The table lists the surface energy and mean nearest-neighbour distance of 8 films that contain palladium. All values were calculated with PET-OMat-S in UPET.

<table>
<tr><th>crystal</th><th>crystal structure</th><th>film</th><th>surface energy (J/m²)</th><th>mean nearest-neighbour distance (Å)</th></tr>
<tr><td>BaPd2As2(100)</td><td>I4/mmm</td><td>8.9 Å</td><td>0.514</td><td>2.67</td></tr>
<tr><td>SrPdPtAs2(110)</td><td>P4/nmm</td><td>8.9 Å</td><td>0.625</td><td>2.64</td></tr>
<tr><td>Rb2Pd3Se4(010)</td><td>Fddd</td><td>5.7 Å</td><td>0.573</td><td>2.62</td></tr>
<tr><td>PdPtGe2(010)</td><td>Pmc2_1</td><td>12.3 Å</td><td>1.341</td><td>2.49</td></tr>
<tr><td>CoNiPd2(110)</td><td>Pmmm</td><td>4.3 Å</td><td>1.519</td><td>2.48</td></tr>
<tr><td>NbPd2MoSi2(100)</td><td>Pmn2_1</td><td>7.4 Å</td><td>2.169</td><td>2.46</td></tr>
<tr><td>Ni2Pd(11-20)</td><td>P-3m1</td><td>5.2 Å</td><td>1.904</td><td>2.44</td></tr>
<tr><td>Ni3PdSi4(010)</td><td>P2_1/m</td><td>6.8 Å</td><td>1.514</td><td>2.27</td></tr>
</table>

BaPd2As2(100) has the largest mean nearest-neighbour distance in the table, 2.67 Å. Ni3PdSi4(010) has the smallest mean nearest-neighbour distance, 2.27 Å. As a rule, the surface energy is lower where the mean nearest-neighbour distance is larger. The rule is not strict. Not every pair fits. For NbPd2MoSi2(100) the mean nearest-neighbour distance is 2.46 Å and the surface energy is 2.169 J/m². For Ni3PdSi4(010) they are 2.27 Å and 1.514 J/m². The surface energy of NbPd2MoSi2(100) is higher, although its mean nearest-neighbour distance is larger.